Computed lattice parameter a and density for crystals of the CsCl type that contain chlorine

Using PET-MAD-S 1.6 in UPET, we calculated the lattice parameter a and density of 6 crystals of the CsCl type that contain chlorine, and the results are listed below. The column for mean atomic mass is taken from the formula of each crystal, not from the calculations.

```
crystal,mean atomic mass (u),a (Å),density (g/cm³)
KCl,37.27,3.77,2.31
InCl,75.13,3.81,4.50
AgCl,71.66,3.42,5.97
TlCl,119.91,3.84,7.04
CsCl,84.18,4.14,3.94
NaCl,29.22,3.45,2.35
```

There is a general tendency for the density to be higher in crystals whose mean atomic mass is higher. Exceptions exist. For CsCl, the mean atomic mass is 84.18 u and the density 3.94 g/cm³, for AgCl they are 71.66 u and 5.97 g/cm³, so the mean atomic mass of CsCl is higher while its density is lower.

The lower density of CsCl compared with AgCl is explained by volume per atom. Its atoms occupy 35.5 Å³ each, against 19.9 Å³ in AgCl, which more than offsets their higher mass. Density is simply mean atomic mass over volume per atom. For density, the extremes are TlCl (7.04 g/cm³), with the highest value, and KCl (2.31 g/cm³), with the lowest value.